## Distance to the site's neighbours and change in volume per atom across point defects in crystals that contain silicon

For 11 point defects in crystals that contain silicon, we calculated the distance to the site's neighbours and change in volume per atom with PET-OMAD-S in UPET, and the results are gathered in the table below.

| crystal | crystal structure | defect | mean distance to neighbours (Å) | change in volume (%) |
|---|---|---|---|---|
| CoSi2 | fluorite | Ti-doped, cell of 24 atoms | 2.3437 | 1.38 |
| Si3Ge3Sn2 | Cm | 25% As | 2.5797 | -1.74 |
| Si3Ge | R3m | Al-doped, cell of 28 atoms | 2.4186 | 0.70 |
| TaSiC2 | R3m | Sb-doped, cell of 64 atoms | 2.1439 | 1.22 |
| Si3C | P-4m2 | 16.7% P, +1.2% biaxial strain in the (001) plane | 2.2552 | -2.65 |
| HfSi2 | Cmcm | 5% Ga | 2.7180 | 0.43 |
| MoSi2 | I4/mmm | As-doped, cell of 27 atoms | 2.6366 | 0.74 |
| MgSiP2 | I-42d | Ga-doped, cell of 64 atoms | 2.3344 | 0.52 |
| SiGeC | C2/m | 12.5% Ga | 2.0047 | 0.16 |
| WSi2 | I4/mmm | Mo-doped, −2.4% biaxial strain in the (001) plane, cell of 27 atoms | 2.5914 | -0.01 |
| Si2Ge2SnC | P3m1 | P-doped, cell of 24 atoms | 2.2545 | 4.32 |

Among these crystals, HfSi2 with 5% Ga has the largest distance to the site's neighbours, at 2.7180 Å, and SiGeC with 12.5% Ga the smallest distance to the site's neighbours, at 2.0047 Å. If we compare the distance to the site's neighbours with the change in volume per atom, no consistent pattern appears for these crystals.

Averaged over the 4 crystals that contain carbon, the distance to the site's neighbours is 2.1646 Å, compared with 2.5175 Å for the remaining crystals. The distance to the site's neighbours of Si3C with 16.7% P (2.2552 Å) is close to that of P-doped Si2Ge2SnC (2.2545 Å). Their change in volume per atom, however, is quite different, -2.65 % for Si3C with 16.7% P and 4.32 % for P-doped Si2Ge2SnC.